Table of mean nearest-neighbour distance and surface energy for films with (001) faces that contain zirconium

I ran PET-MAD-S 1.6 calculations in UPET for 13 films with (001) faces that contain zirconium, and the table gives the mean nearest-neighbour distance and surface energy that came out of them.

| crystal | crystal structure | film | mean nearest-neighbour distance (Å) | surface energy (J/m²) |
|---|---|---|---|---|
| Zr(001) | fcc | 9.1 Å | 3.041 | 1.57 |
| Zr2Ag(001) | I4/mmm | 18.2 Å | 2.995 | 2.54 |
| ZrSb(001) | P2_13 | 8.4 Å | 2.902 | 1.12 |
| ZrSi(001) | Pnma | 10.6 Å | 2.559 | 2.32 |
| ZrTiSi4(001) | P2/c | 8.5 Å | 2.504 | 2.10 |
| ZrC(001) | rock salt | 18.7 Å | 2.322 | 1.80 |
| Zr3CN2(001) | I4/mmm | 6.9 Å | 2.263 | 1.37 |
| ZrN(001) | rock salt | 9.1 Å | 2.216 | 1.40 |
| Zr2N(001) | rutile | 6.6 Å | 2.136 | 2.34 |
| Zr2N2O(001) | Pnma | 8.4 Å | 2.037 | 2.07 |
| ZrTi4N5(001) | Immm | 7.6 Å | 2.027 | 3.03 |
| ZrTiO4(001) | P2/c | 7.7 Å | 1.923 | 1.22 |
| ZrB12(001) | Fm-3m | 3.7 Å | 1.731 | 3.52 |

The mean nearest-neighbour distance and the surface energy do not appear to be related in any clear way here. I find the largest mean nearest-neighbour distance for Zr(001), 3.041 Å, and the smallest for ZrB12(001), 1.731 Å.